**Calculated mean nearest-neighbour distance, Young's modulus and bulk modulus for crystals of three elements**

The table lists mean nearest-neighbour distance, Young's modulus and bulk modulus for 10 crystals of three elements. We compute every value with PET-OMAD-S, running UPET 0.3.1.

| crystal | mean nearest-neighbour distance (Å) | Young's modulus (GPa) | bulk modulus (GPa) |
|---|---|---|---|
| Sc2SbP (P4/mmm) | 2.777 | 116.26 | 85.5 |
| TlCu2Se2 (I4/mmm) | 2.615 | 46.18 | 44.3 |
| Al3NiCu2 (P4/mmm) | 2.516 | 95.20 | 131.3 |
| Pt4TeS3 (I-42m) | 2.354 | 57.17 | 114.0 |
| Ge2Pb2C (Cm) | 2.317 | 27.68 | 31.3 |
| AlW4C3 (P6_3/mmc) | 2.208 | 262.90 | 242.5 |
| ScH2Cl (P6/mmm) | 2.133 | 79.36 | 73.9 |
| TiVB2 (Amm2) | 2.031 | 435.27 | 218.3 |
| TiWO4 (Cmmm) | 1.972 | 250.35 | 243.4 |
| GaBN2 (P-4m2) | 1.703 | 415.64 | 257.1 |

The table shows a clear tendency. Crystals whose bulk modulus is higher mostly have a mean nearest-neighbour distance that is smaller. Sc2SbP breaks this: its bulk modulus is 85.5 GPa against 31.3 GPa for Ge2Pb2C, so it has the higher bulk modulus, yet its mean nearest-neighbour distance of 2.777 Å is larger than the 2.317 Å of Ge2Pb2C. Now look at Al3NiCu2 and ScH2Cl, which give another exception. The bulk modulus of Al3NiCu2 is higher (131.3 GPa versus 73.9 GPa), but its mean nearest-neighbour distance comes out larger than that of ScH2Cl (2.516 Å versus 2.133 Å). Sc2SbP has the largest mean nearest-neighbour distance in the table, 2.777 Å, and GaBN2 has the smallest, 1.703 Å.